Calculated change in volume per atom and distance to the site's neighbours of gallium-doped crystals

The table covers 13 gallium-doped crystals. Each row gives change in volume per atom and distance to the site's neighbours as calculated with PBE, using the unnamed code.

\begin{tabular}{lrrrr}
\hline
crystal & crystal structure & defect & change in volume (\%) & mean distance to neighbours (Å) \\
\hline
MoSiC2 & R3m & Ga-doped, cell of 28 atoms & 1.394 & 2.07 \\
MgZn4O5 & R3m & Ga-doped, cell of 30 atoms & 0.766 & 1.91 \\
Al2O3 & C2/m & Ga-doped, cell of 40 atoms & 0.652 & 1.85 \\
Si7Sn & R3 & Ga-doped, cell of 32 atoms & -1.417 & 2.46 \\
Mg4ZnO5 & R-3m & Ga-doped, cell of 40 atoms & 1.279 & 2.17 \\
Al4CoAg & R-3m & Ga-doped, cell of 24 atoms & 2.441 & 2.64 \\
Al4NiCuPt2 & Amm2 & Ga-doped, cell of 32 atoms & 0.532 & 2.83 \\
ZnCd3O4 & P-43m & Ga-doped, cell of 32 atoms & 0.036 & 1.90 \\
Si9Sn5 & R3m & Ga-doped, cell of 42 atoms & 0.245 & 2.55 \\
MgZnO2 & P-4m2 & Ga-doped, cell of 32 atoms & 0.921 & 1.91 \\
La3GdPt4Bi4 & P-43m & Ga-doped, cell of 24 atoms & 1.799 & 3.11 \\
MgIn3 & I4/mmm & Ga-doped, cell of 36 atoms & -0.920 & 3.24 \\
Si7Ge & Pm & Ga-doped, cell of 32 atoms & 0.396 & 2.43 \\
\hline
\end{tabular}

Of all the crystals here, Ga-doped Al4CoAg comes out with the largest change in volume per atom (2.441 %), while Ga-doped Si7Sn has the smallest (−1.417 %). The change in volume per atom tells you little about the distance to the site's neighbours here. The two show no clear link in this table.